For 16 crystals that contain iron, density of states near the Fermi level and maximum atomic spin moment were computed using LAK in VASP, and the results are collected below. Before these calculations, all structures had been relaxed using PBE.

\begin{tabular}{lrrr}
\hline
crystal & structure & DOS within 0.2 eV of the Fermi level (states/eV per atom) & max. spin moment of an atom (μB) \\
\hline
FeRu & CsCl type & 0.979 & 3.22 \\
MnFe2 & Fmmm & 0.724 & 3.22 \\
Fe2NiCu & P3m1 & 0.636 & 2.91 \\
LaFeBiO & P4/nmm & 0.595 & 3.20 \\
FeNi & I4\_1/amd & 0.673 & 3.08 \\
Fe2Ag3Pd3 & P4mm & 0.775 & 3.49 \\
Fe4Co3Pt & Cmmm & 0.630 & 3.19 \\
ZrNbFe4 & F-43m & 0.785 & 2.58 \\
FeCoNi2 & F-43m & 1.004 & 3.09 \\
Fe2BiP & P-6m2 & 0.723 & 2.59 \\
FeNiPtW & P4mm & 0.672 & 3.28 \\
MnFeW2 & P4/mmm & 0.597 & 2.75 \\
Fe3Pt & Cu3Au type & 0.884 & 3.14 \\
Ba2TaFeO6 & P4/mmm & 0.091 & 4.11 \\
MnFe4 & I4/mmm & 0.626 & 3.15 \\
Mn3FeGe4 & R3 & 0.486 & 2.88 \\
\hline
\end{tabular}

Here the maximum atomic spin moment gives no useful hint about the density of states near the Fermi level. For FeCoNi2 the maximum atomic spin moment is 3.09 μB and for MnFe4 it is 3.15 μB, nearly equal. The density of states near the Fermi level, however, is 1.004 states/eV per atom for FeCoNi2 and 0.626 states/eV per atom for MnFe4. At 1.004 states/eV per atom, the density of states near the Fermi level of FeCoNi2 is the highest in the set, while Ba2TaFeO6 sits at the bottom with 0.091 states/eV per atom.